**Films with (100) faces that contain phosphorus: minimum direct gap, electron affinity and ionisation energy**

The table we put together listed the minimum direct gap, electron affinity and ionisation energy of 9 films with (100) faces that contain phosphorus, all calculated with HSE06@PBE in GPAW 26.7.0. All the crystal structures had been relaxed beforehand with PBE, and those were the structures the calculations used.

<table>
<tr><th>crystal</th><th>crystal structure</th><th>film</th><th>minimum direct gap (eV)</th><th>electron affinity (eV)</th><th>ionisation energy (eV)</th></tr>
<tr><td>GaIn2AsP2(100)</td><td>Imm2</td><td>4.2 Å</td><td>2.5</td><td>3.32</td><td>5.768</td></tr>
<tr><td>GaInAsP(100)</td><td>Pmn2_1</td><td>4.1 Å</td><td>2.4</td><td>3.35</td><td>5.750</td></tr>
<tr><td>Al4GaAs2P3(100)</td><td>Imm2</td><td>4.0 Å</td><td>2.8</td><td>3.44</td><td>6.255</td></tr>
<tr><td>LiP5(100)</td><td>Pna2_1</td><td>5.2 Å</td><td>1.4</td><td>3.62</td><td>4.952</td></tr>
<tr><td>In3AsP2(100)</td><td>I-4m2</td><td>8.5 Å</td><td>1.6</td><td>3.86</td><td>5.452</td></tr>
<tr><td>Al2GaAs2P(100)</td><td>I-4m2</td><td>8.0 Å</td><td>2.3</td><td>3.87</td><td>5.707</td></tr>
<tr><td>Al4GaP5(100)</td><td>I-4</td><td>17.4 Å</td><td>1.8</td><td>4.45</td><td>6.005</td></tr>
<tr><td>Ga6AsP5(100)</td><td>C2</td><td>5.9 Å</td><td>1.0</td><td>4.69</td><td>5.694</td></tr>
<tr><td>Al3B2P5(100)</td><td>Imm2</td><td>5.4 Å</td><td>0.7</td><td>5.06</td><td>5.782</td></tr>
</table>

Looking down the minimum direct gap column, Al4GaAs2P3(100) came out on top with 2.8 eV, while Al3B2P5(100) was at the other end with 0.7 eV. There was a rough trend the other way round: a larger electron affinity tended to come with a smaller minimum direct gap.

An exception we marked was Al2GaAs2P(100). Its electron affinity of 3.87 eV was larger than the 3.62 eV of LiP5(100), but its minimum direct gap of 2.3 eV came out larger than the 1.4 eV of LiP5(100). We grouped together the 6 crystals that contain gallium. Their minimum direct gap averaged 2.1 eV, while the other crystals averaged 1.2 eV.